# Computed values: outward shift of the neighbours, defect formation energy and maximum shift of a host atom of point defects in crystals that contain oxygen

Here we look at 11 point defects in crystals that contain oxygen. For each one, the table gives the outward shift of the neighbours, defect formation energy and maximum shift of a host atom as calculated with SevenNet-l3i5 using SevenNet 0.13.0.

| crystal | crystal structure | defect | mean outward shift of neighbours (Å) | defect formation energy (eV) | max. shift of a host atom (Å) |
|---|---|---|---|---|---|
| Li2TaNbO6 | Amm2 | O vacancy (next to 1 Li, 1 Nb and 1 Ta), cell of 29 atoms | 0.18 | 5.1 | 0.347 |
| SiGeSn2O8 | Cmmm | O vacancy (next to 1 Ge and 2 Sn), cell of 23 atoms | −0.13 | 3.8 | 0.233 |
| Mg2ZnCdO4 | P4mm | Mg-on-Cd antisite, cell of 32 atoms | −0.12 | −3.8 | 0.150 |
| La3Al2GaO9 | P-3m1 | La vacancy (site 1 of 2), cell of 44 atoms | 0.14 | 10.9 | 0.247 |
| LaAlO3 | R-3c | La vacancy, cell of 39 atoms | 0.10 | 11.7 | 0.175 |
| Mg3ZnO4 | Cmmm | Zn vacancy, −1% biaxial strain in the (001) plane, cell of 31 atoms | 0.08 | 4.4 | 0.097 |
| YAlO3 | Imma | Al-on-Y antisite, cell of 40 atoms | −0.29 | 3.5 | 0.541 |
| ZrHf3O8 | Amm2 | Hf vacancy (site 2 of 2), cell of 23 atoms | 0.23 | 16.4 | 0.266 |
| ScAlIn2O4 | P-3m1 | Al-on-Sc antisite, cell of 32 atoms | −0.14 | 1.2 | 0.137 |
| K2TaNbO6 | P4mm | O vacancy (next to 1 Nb), cell of 29 atoms | 0.19 | 5.2 | 0.186 |
| MgZn2O3 | P3m1 | O vacancy (site 4 of 6), cell of 35 atoms | −0.24 | 4.0 | 0.254 |

One trend stands out: when the outward shift of the neighbours is larger, the defect formation energy is in most cases higher too. Not every pair follows it. Compare the Mg-on-Cd antisite in Mg2ZnCdO4 and the O vacancy in MgZn2O3: the outward shift of the neighbours of the Mg-on-Cd antisite in Mg2ZnCdO4 is −0.12 Å, that of the O vacancy in MgZn2O3 is −0.24 Å, but for the defect formation energy we find −3.8 eV for the Mg-on-Cd antisite in Mg2ZnCdO4 and 4.0 eV for the O vacancy in MgZn2O3, so the defect formation energy of the Mg-on-Cd antisite in Mg2ZnCdO4 is lower. Likewise, comparing the O vacancy in Li2TaNbO6 and the La vacancy in LaAlO3 shows that the tendency does not always hold. The outward shift of the neighbours is larger for the O vacancy in Li2TaNbO6 (0.18 Å) than for the La vacancy in LaAlO3 (0.10 Å), but the defect formation energy is lower for the O vacancy in Li2TaNbO6 (5.1 eV) than for the La vacancy in LaAlO3 (11.7 eV). The defects are neutral, and their energies are for atoms exchanged with the pure elements.